The mean nearest-neighbour distance, Young's modulus and Poisson's ratio of crystals of two elements

Listed below are the mean nearest-neighbour distance, Young's modulus and Poisson's ratio of 7 crystals of two elements, as calculated in the unnamed plane-wave code with PBEsol.

| crystal | mean nearest-neighbour distance (Å) | Young's modulus (GPa) | Poisson's ratio |
|---|---|---|---|
| HfTa (Cmmm) | 2.9121 | 104 | 0.385 |
| TiCu3 (Fm-3m) | 2.5274 | 124 | 0.372 |
| Si11Sn (P3m1) | 2.3647 | 123 | 0.261 |
| Si3Ge (C2/m) | 2.3611 | 145 | 0.225 |
| HfO2 (fluorite) | 2.1840 | 304 | 0.308 |
| TiB (I4_1/amd) | 2.0885 | 460 | 0.151 |
| MoB (I4_1/amd) | 2.0817 | 538 | 0.228 |

Among these crystals, the Young's modulus is highest for MoB (538 GPa) and lowest for HfTa (104 GPa). Crystals with a higher Young's modulus tend to have a smaller mean nearest-neighbour distance, although the relation is not strict. Compared with Si11Sn, TiCu3 has the higher Young's modulus (124 GPa against 123 GPa) and nevertheless the larger mean nearest-neighbour distance (2.5274 Å against 2.3647 Å), contrary to the tendency.